Calculations with PBEsol in CP2K gave the surface energy and density of states near the Fermi level shown here. The set covers 7 films with (001) faces.

| crystal | crystal structure | film | surface energy (J/m²) | DOS within 0.2 eV of the Fermi level (states/eV per atom) |
|---|---|---|---|---|
| Pt(001) | fcc | 11.8 Å | 2.300 | 1.77 |
| TiGe2(001) | Fddd | 6.5 Å | 1.746 | 1.08 |
| TiTaSi4(001) | P2/c | 6.2 Å | 2.794 | 0.73 |
| ZrSi2(001) | Cmcm | 5.5 Å | 1.876 | 0.46 |
| PdGe(001) | Pnma | 9.5 Å | 1.426 | 0.45 |
| GaPd2(001) | Pnma | 11.7 Å | 1.696 | 0.41 |
| Pt2SiGe(001) | P2_1/c | 7.3 Å | 1.498 | 0.36 |

A higher surface energy usually goes with a higher density of states near the Fermi level in this table. TiTaSi4(001) goes against this. Its surface energy is higher than that of Pt(001) (2.794 J/m² against 2.300 J/m²). Yet its density of states near the Fermi level is lower (0.73 states/eV per atom against 1.77 states/eV per atom). Among the 3 crystals that contain germanium, the mean surface energy is 1.557 J/m². Among the others it is 2.167 J/m².